The substitution energy, change in volume per atom and distance to the site's neighbours of point defects in crystals that contain sulfur

Calculations with PET-MAD-S 1.6+D3(BJ) in UPET 0.3.1 provide the substitution energy, change in volume per atom and distance to the site's neighbours of 7 point defects in crystals that contain sulfur, which are set out in the table below.

| crystal | crystal structure | defect | substitution energy (eV) | change in volume (%) | mean distance to neighbours (Å) |
|---|---|---|---|---|---|
| WMoSe2S2 | P3m1 | N-doped, cell of 24 atoms | 1.54 | -1.1 | 2.0245 |
| Zn6SeS5 | P3m1 | P-doped, cell of 48 atoms | 2.26 | 0.2 | 2.2708 |
| WS2 | P6_3/mmc | As-doped, +3% biaxial strain in the (0001) plane, cell of 24 atoms | 1.67 | 0.5 | 2.5520 |
| GaIn3Se2S2 | P3m1 | As-doped, cell of 32 atoms | 1.64 | 0.1 | 2.5674 |
| TiS3 | P2_1/m | Hf-doped, cell of 32 atoms | -0.89 | 1.4 | 2.5898 |
| Ga2SeS | P3m1 | Te-doped, cell of 32 atoms | 0.94 | 2.9 | 2.6082 |
| ZrHfS4 | P2/m | Cl-doped, +2% biaxial strain in the (100) plane, cell of 24 atoms | -0.77 | 0.3 | 2.7239 |

On the whole, crystals with a higher substitution energy tend to have a smaller distance to the site's neighbours, although the tendency is not without exceptions. An exception can be seen in As-doped WS2 compared with N-doped WMoSe2S2, since As-doped WS2 has a higher substitution energy (1.67 eV as opposed to 1.54 eV) but a larger distance to the site's neighbours (2.5520 Å as opposed to 2.0245 Å).

The defect energies are those of neutral defects, with atoms exchanged with the pure elements.